Effective electron mass, density and volume per atom calculated for crystals of space group R-3m

This memo collects calculated effective electron mass, density and volume per atom for 14 crystals of space group R-3m. The calculations were run with optB88-vdW in CP2K.

<table>
<tr><th>crystal</th><th>electron mass (mₑ)</th><th>density (g/cm³)</th><th>volume per atom (Å³)</th></tr>
<tr><td>SrCN2</td><td>0.591</td><td>3.05</td><td>17.40</td></tr>
<tr><td>Sr2PCl</td><td>0.299</td><td>3.34</td><td>30.06</td></tr>
<tr><td>SiGe</td><td>0.043</td><td>3.78</td><td>22.10</td></tr>
<tr><td>Ba2PCl</td><td>0.482</td><td>3.96</td><td>35.78</td></tr>
<tr><td>ScAlN2</td><td>0.390</td><td>4.18</td><td>9.92</td></tr>
<tr><td>NaInSe2</td><td>0.104</td><td>4.93</td><td>24.90</td></tr>
<tr><td>CsLaTe2</td><td>0.558</td><td>5.01</td><td>43.63</td></tr>
<tr><td>SnPbI4</td><td>0.360</td><td>5.27</td><td>43.78</td></tr>
<tr><td>NaInO2</td><td>0.264</td><td>5.46</td><td>12.92</td></tr>
<tr><td>LaTlS2</td><td>1.099</td><td>5.72</td><td>29.55</td></tr>
<tr><td>ZrIN</td><td>0.890</td><td>5.93</td><td>21.68</td></tr>
<tr><td>ScInN2</td><td>0.396</td><td>6.33</td><td>12.31</td></tr>
<tr><td>PbBi2Te4</td><td>0.122</td><td>7.31</td><td>36.83</td></tr>
<tr><td>HfGeN2</td><td>0.709</td><td>8.92</td><td>13.00</td></tr>
</table>

No consistent pattern links the effective electron mass to the volume per atom here.